**Calculated minimum optical phonon frequency, density and formation energy of crystals of four elements**

For this exercise we take 8 crystals of four elements and tabulate their minimum optical phonon frequency, density and formation energy. Every value was calculated with PET-OMat-S, using UPET 0.3.1.

| crystal | structure | min. optical phonon at Γ (cm⁻¹) | density (g/cm³) | formation energy (eV/atom) |
|---|---|---|---|---|
| ScAlAsP | Cc | 84.8 | 2.98 | -0.684 |
| AlGaInP3 | Pmm2 | 53.7 | 3.73 | -0.409 |
| Co2NiRuSi8 | Pmmm | 106.0 | 5.12 | -0.391 |
| Be3Pb3Se4S2 | P4mm | -383.8 | 5.98 | -0.272 |
| Ti3PtSi3Ge | Pm | 94.8 | 6.36 | -0.468 |
| HfPd6Si3Ge3 | P-6m2 | -108.6 | 8.84 | -0.340 |
| ZrRuWN3 | P-6 | -155.7 | 10.00 | -0.209 |
| Hf3Ti2WN6 | Pm | 90.2 | 11.55 | -1.493 |

The density is highest for Hf3Ti2WN6 (11.55 g/cm³) and lowest for ScAlAsP (2.98 g/cm³). The formation energy does not follow the density in any obvious way here. Before going further, check the phonon frequencies in the table for negative values. By convention these denote imaginary frequencies, which show that the structure is not stable as it stands. These calculations say nothing about whether each crystal can be made, and a number of them exist only on paper.